For 9 crystals that contain strontium I calculated the density, mean nearest-neighbour distance and band gap with r2SCAN+rVV10, using VASP 6.6.1, and collected the results below. The mean atomic mass column isn't a calculated result. It follows directly from the formula.

```
crystal               structure  density (g/cm³)  mean nearest-neighbour distance (Å)  mean atomic mass (u)  band gap (eV)
Sr3PbO4                    I4mm              6.5                               2.3739                    67            2.6
SrCdO2                   P4/mmm              6.2                               2.3100                    58            0.0
Ba2SrCaTi4O12              I4mm              5.3                               2.0865                    39            2.3
SrHCl                    P4/nmm              3.6                               2.6760                    41            4.3
Sr2GeSnF8                  P4mm              4.9                               2.2092                    43            4.1
SrRh2P2                  I4/mmm              6.5                               2.5257                    71            0.0
SrPbO2                     P4mm              7.7                               2.3688                    82            1.6
SrMnO3         cubic perovskite              5.8                               2.0522                    38            0.8
SrTe                  rock salt              4.8                               3.3392                   108            2.1
```

The largest mean nearest-neighbour distance belongs to SrTe (3.3392 Å), the smallest to SrMnO3 (2.0522 Å). Crystals with a higher mean atomic mass mostly have a larger mean nearest-neighbour distance as well, though not in every case. This does not hold for SrPbO2 and SrHCl, though: the mean atomic mass of SrPbO2 is higher (82 u compared with 41 u), yet its mean nearest-neighbour distance is smaller than that of SrHCl (2.3688 Å compared with 2.6760 Å).